## Crystals of space group Amm2: calculated mean nearest-neighbour distance and density

The table below lists mean nearest-neighbour distance and density for 15 crystals of space group Amm2. All values were calculated with r2SCAN in the unnamed plane-wave code.

| crystal | mean nearest-neighbour distance (Å) | density (g/cm³) |
|---|---|---|
| Mg6AgSb | 2.9345 | 3.565 |
| In2BrCl | 2.8910 | 4.602 |
| Mg6AuSb | 2.8593 | 4.415 |
| TiTaAl4 | 2.7163 | 5.905 |
| Ge3SnPb3C | 2.5302 | 7.325 |
| Al6Cu3IrRu4 | 2.5237 | 8.574 |
| Co5RhMo2 | 2.5068 | 10.261 |
| Ti3Mo3Si4 | 2.4724 | 6.188 |
| GaIn3P4 | 2.4621 | 4.588 |
| Al10GaInAs12 | 2.4599 | 4.022 |
| GaInP2 | 2.4173 | 4.474 |
| V2Co4SiGe3 | 2.3401 | 7.169 |
| Hf3Ta5N8 | 2.2141 | 14.734 |
| Ta2WN3 | 2.2090 | 15.402 |
| CsCN | 1.8688 | 3.437 |

In this table, the density and the mean nearest-neighbour distance show no clear relation.